The following 11 nitrogen-doped crystals were calculated with PBEsol. The program was VASP 6.6.1. The table shows their substitution energy, change in volume per atom and distance to the site's neighbours.

| crystal | crystal structure | defect | substitution energy (eV) | change in volume (%) | mean distance to neighbours (Å) |
|---|---|---|---|---|---|
| GeO2 | Pbcn | N-doped, cell of 24 atoms | 4.188 | 0.855 | 1.92 |
| LiGaO2 | R-3m | N-doped, cell of 28 atoms | 5.208 | 0.852 | 2.11 |
| WMoO6 | P4cc | N-doped, cell of 32 atoms | 4.783 | 0.583 | 1.81 |
| TiIrO4 | Cmmm | N-doped, cell of 24 atoms | 3.357 | 0.340 | 1.94 |
| MgZnO2 | C2/m | N-doped, cell of 32 atoms | 4.977 | 0.339 | 2.11 |
| Si4Ge2SnC3 | P3m1 | N-doped, cell of 30 atoms | -0.582 | 0.070 | 1.82 |
| TiSiC2 | R3m | N-doped, cell of 28 atoms | -2.708 | -0.649 | 1.94 |
| CoSbS | P2_13 | N-doped, cell of 24 atoms | 3.061 | -2.426 | 2.17 |
| PtS | P4_2/mmc | N-doped, cell of 32 atoms | 2.898 | -2.556 | 2.11 |
| Si3Ge5 | P-43m | N-doped, cell of 32 atoms | 1.691 | -3.376 | 2.10 |
| Si7Ge | Pm | N-doped, cell of 32 atoms | 0.602 | -4.613 | 1.97 |

The substitution energy and the change in volume per atom tend to rise together. Where the substitution energy is higher, the change in volume per atom is mostly larger too. Compare N-doped PtS and N-doped Si4Ge2SnC3. The substitution energy of N-doped PtS is higher, at 2.898 eV against -0.582 eV. Yet its change in volume per atom is smaller: -2.556 % against 0.070 %. N-doped Si3Ge5 is a further exception. Its substitution energy is higher than that of N-doped TiSiC2, 1.691 eV against -2.708 eV. Yet its change in volume per atom is smaller, -3.376 % against -0.649 %.

Each defect is neutral. Its energy is stated for atoms exchanged with the pure elements.